Calculations with rev-vdW-DF2, run in CP2K, provide the density of states near the Fermi level and work function of the 12 films with (010) faces listed below. The crystal structures used in these calculations had previously been relaxed with PBEsol.

\begin{tabular}{lrrrr}
\hline
crystal & crystal structure & film & DOS within 0.2 eV of the Fermi level (states/eV per atom) & work function (eV) \\
\hline
NbTe2(010) & C2/m & 5.4 Å & 0.70 & 5.3 \\
PtTeSe(010) & Cm & 7.8 Å & 0.56 & 5.0 \\
WMo2(010) & Fmmm & 8.9 Å & 0.92 & 4.9 \\
NbWSi2Ge2(010) & Cm & 4.9 Å & 0.54 & 4.8 \\
PdSi(010) & Pnma & 6.9 Å & 0.38 & 4.8 \\
Al3Ni(010) & C2/m & 4.2 Å & 0.47 & 4.7 \\
GaIn3Te4(010) & P-1 & 7.0 Å & 0.45 & 4.5 \\
TiSiGe(010) & Fdd2 & 8.6 Å & 0.89 & 4.2 \\
HfTiRuN3(010) & Imm2 & 4.1 Å & 0.72 & 4.0 \\
TaNb2C3(010) & Immm & 8.9 Å & 0.37 & 4.0 \\
HfTaNbC3(010) & Imm2 & 9.0 Å & 0.22 & 3.8 \\
HfTiN(010) & Cmmm & 14.9 Å & 0.76 & 3.7 \\
\hline
\end{tabular}

- Among the crystals in the table, NbTe2(010) has the largest work function, at 5.3 eV, while HfTiN(010) has the smallest, at 3.7 eV.
- Knowing the work function of a crystal in the table gives little indication of its density of states near the Fermi level.
- A mean work function of 3.8 eV is found for the 3 entries that contain hafnium, against 4.7 eV for the rest of the table.